## Crystals of space group Pm-3m that contain zirconium: density and lattice parameter a

For 14 crystals of space group Pm-3m that contain zirconium, the density and lattice parameter a below were calculated with PBE in VASP. Mean atomic mass comes from the formula, not from the calculations.

```
crystal	density (g/cm³)	a (Å)	mean atomic mass (u)
Zr3W3Pb	10.1	5.53	147.5
ZrPb3H	10.3	4.87	142.8
Zr3Sb2	5.8	5.28	103.4
Zr3WSi	6.4	5.00	97.1
ZrTa3N4	12.8	4.47	86.3
ZrGa3Ag	6.0	4.83	81.7
Zr3CdC	6.9	4.57	79.6
Zr3SbH	7.4	4.47	79.3
NaZr4	5.1	5.01	77.6
Zr3MoC	5.2	4.95	76.3
Zr3CN3	5.8	4.55	46.8
Zr2B3	4.7	4.22	43.0
Mg3ZrN3	3.8	4.46	29.5
ZrB6	3.9	4.05	22.3
```

Zr3W3Pb has the largest lattice parameter a in the table (5.53 Å), and ZrB6 has the smallest (4.05 Å). Lattice parameter a and mean atomic mass mostly rise together here. Zr3MoC runs against this: its lattice parameter a is larger than that of ZrTa3N4 (4.95 Å against 4.47 Å), but its mean atomic mass is lower (76.3 u against 86.3 u).